Calculated mean nearest-neighbour distance and density for crystals that contain tungsten

Below are the mean nearest-neighbour distance and density of 13 crystals that contain tungsten. We calculated them with WC, using SIESTA 5.4.2. The mean atomic mass is not a calculated result. It follows directly from the formula.

| crystal | structure | mean atomic mass (u) | mean nearest-neighbour distance (Å) | density (g/cm³) |
|---|---|---|---|---|
| W2C | Pbcn | 126.56 | 2.105 | 16.9 |
| TaWN2 | Pmm2 | 98.20 | 2.202 | 15.6 |
| NbW | CsCl type | 138.37 | 2.786 | 13.8 |
| WMoN2 | Pmc2_1 | 76.95 | 2.153 | 12.7 |
| WMo7N8 | P3m1 | 60.47 | 2.145 | 10.1 |
| TiWO4 | I-4m2 | 49.28 | 1.954 | 7.6 |
| TiWTe8 | P422 | 125.25 | 2.848 | 7.2 |
| WO3 | ReO3 type | 57.96 | 1.907 | 6.9 |
| WMoO6 | P2_1 | 46.97 | 1.797 | 5.7 |
| HfWO5 | I4mm | 63.19 | 1.865 | 5.5 |
| WMoO5 | I4mm | 51.40 | 1.866 | 4.9 |
| VWO5 | I4mm | 44.97 | 1.810 | 4.6 |
| KCuWCl6 | F-43m | 55.46 | 2.555 | 4.0 |

W2C has the highest density in the table, at 16.9 g/cm³. KCuWCl6 has the lowest density, at 4.0 g/cm³. Crystals with a higher density tend to have a higher mean atomic mass as well. The rule is not strict. TiWO4 is an exception. Its density is higher than that of HfWO5 (7.6 g/cm³ against 5.5 g/cm³). Yet its mean atomic mass is lower: 49.28 u against 63.19 u. Density is mean atomic mass divided by volume per atom. For HfWO5 the volume per atom is 19.12 Å³, and for TiWO4 it is 10.83 Å³. So HfWO5 is less dense, even with its heavier atoms. WMoO6 and KCuWCl6 also break the pattern. WMoO6 has the higher density, at 5.7 g/cm³ against 4.0 g/cm³. Yet its mean atomic mass is lower: 46.97 u against 55.46 u. The atoms of KCuWCl6 are heavier than those of WMoO6. Even so, KCuWCl6 is less dense. Its volume per atom is 23.12 Å³, compared with 13.62 Å³. Since density is mean atomic mass over volume per atom, the larger volume explains it fully. Split the table in two. The 6 crystals that contain oxygen have a mean density of 5.9 g/cm³. The others have a mean of 11.5 g/cm³.